# Films that contain gallium and their density of states near the Fermi level and work function

This page gathers density of states near the Fermi level and work function for 10 films that contain gallium. None of these numbers are measured. They come from PBE calculations run in GPAW.

| crystal | crystal structure | film | DOS within 0.2 eV of the Fermi level (states/eV per atom) | work function (eV) |
|---|---|---|---|---|
| GaSb(100) | I-4m2 | 11.1 Å | 0.3 | 4.41 |
| Ga3Ni2(0001) | P-3m1 | 9.8 Å | 0.4 | 4.26 |
| Al3Ga(010) | C2/m | 14.6 Å | 0.4 | 4.12 |
| Li2Ga4PtRh(10-10) | R-3m | 6.3 Å | 0.5 | 4.09 |
| Hf5Ga4Sn6(0001) | – | 13 Å, Ga at the surface | 0.6 | 3.65 |
| Ga2Co(001) | P4/mmm | 11.4 Å | 0.7 | 4.17 |
| ScGa(110) | CsCl type | 14.2 Å | 0.7 | 3.79 |
| TiGa3(100) | I4/mmm | 9.5 Å | 0.7 | 4.35 |
| Ga2Co3NiAs2(001) | – | 9 Å, Ni at the surface | 0.7 | 4.57 |
| Ti2AlGa(110) | P4/mmm | 8.0 Å | 1.1 | 4.04 |

In this table there is no clear relation between density of states near the Fermi level and work function. The work function ranges from 3.65 eV for Hf5Ga4Sn6(0001) up to 4.57 eV for Ga2Co3NiAs2(001).